# Computed values of density, volume per atom and formation energy for crystals that contain gallium

The table below contains 14 crystals that contain gallium, together with their density, volume per atom and formation energy as calculated in MACE with MACE-MPA-0. The mean atomic mass is given by the formula of each crystal and does not come from the calculations.

| crystal | density (g/cm³) | mean atomic mass (u) | volume per atom (Å³) | formation energy (eV/atom) |
|---|---|---|---|---|
| Al3GaO6 (Cm) | 4.085 | 25 | 10.026 | -2.86 |
| LaGaO3 (Imma) | 7.018 | 51 | 12.144 | -2.84 |
| ScGaO3 (R32) | 4.915 | 33 | 10.991 | -2.79 |
| ScGaN2 (C2/m) | 5.564 | 36 | 10.647 | -0.96 |
| AlGaB2N4 (Amm2) | 4.346 | 22 | 8.327 | -0.79 |
| La2MnGa6 (Fm-3m) | 6.823 | 83 | 20.309 | -0.59 |
| Al4GaAs5 (Imm2) | 3.911 | 55 | 23.446 | -0.46 |
| Ga3AsP2 (Imm2) | 4.405 | 58 | 21.739 | -0.41 |
| AlGa4BP6 (Cm) | 3.601 | 42 | 19.309 | -0.32 |
| TiGa3 (P4/mmm) | 6.183 | 64 | 17.257 | -0.17 |
| AlGa3Sb4 (Amm2) | 5.030 | 90 | 29.840 | -0.17 |
| GaNi2Bi (Pmn2_1) | 10.120 | 99 | 16.249 | -0.13 |
| GaIn4Sb5 (Imm2) | 5.436 | 114 | 34.754 | -0.12 |
| Zn4GaRe (F-43m) | 10.282 | 86 | 13.928 | 0.29 |

Of all crystals listed, GaIn4Sb5 has the largest volume per atom (34.754 Å³), while AlGaB2N4 has the smallest (8.327 Å³). Crystals with a larger volume per atom tend to have a higher mean atomic mass as well. The tendency does not hold for every pair. For Al4GaAs5, the volume per atom is larger than for GaNi2Bi (23.446 Å³ and 16.249 Å³), but the mean atomic mass is lower (55 u and 99 u). Separating the 3 crystals that contain oxygen from the rest gives a mean volume per atom of 11.054 Å³ for the former and 19.619 Å³ for the latter.